For each of 6 crystals of three elements, the table gives the band gap, mean nearest-neighbour distance, effective hole mass and density as calculated with PBEsol in GPAW.

| crystal | band gap (eV) | mean nearest-neighbour distance (Å) | hole mass (mₑ) | density (g/cm³) |
|---|---|---|---|---|
| SrCaH4 (Pmc2_1) | 2.84 | 2.33 | 2.825 | 2.8 |
| Al5Sb4P (Imm2) | 0.67 | 2.55 | 0.297 | 4.0 |
| CdPb2Te3 (C2) | 0.60 | 2.98 | 0.265 | 7.7 |
| Si3Sb4O12 (I-43d) | 3.94 | 1.73 | 1.805 | 4.7 |
| Cs3CuS (P6_3/mmc) | 1.72 | 3.40 | 3.010 | 3.3 |
| ZnSiO3 (Imm2) | 2.51 | 1.84 | 0.969 | 5.3 |

- The band gap of Si3Sb4O12 is the largest in the table, at 3.94 eV, and that of CdPb2Te3 the smallest, at 0.60 eV.
- Where the mean nearest-neighbour distance is larger, the band gap is mostly smaller.
- For SrCaH4 and ZnSiO3 the order is different: SrCaH4 has the larger mean nearest-neighbour distance (2.33 Å versus 1.84 Å), while its band gap (2.84 eV) is larger than that of ZnSiO3 (2.51 eV).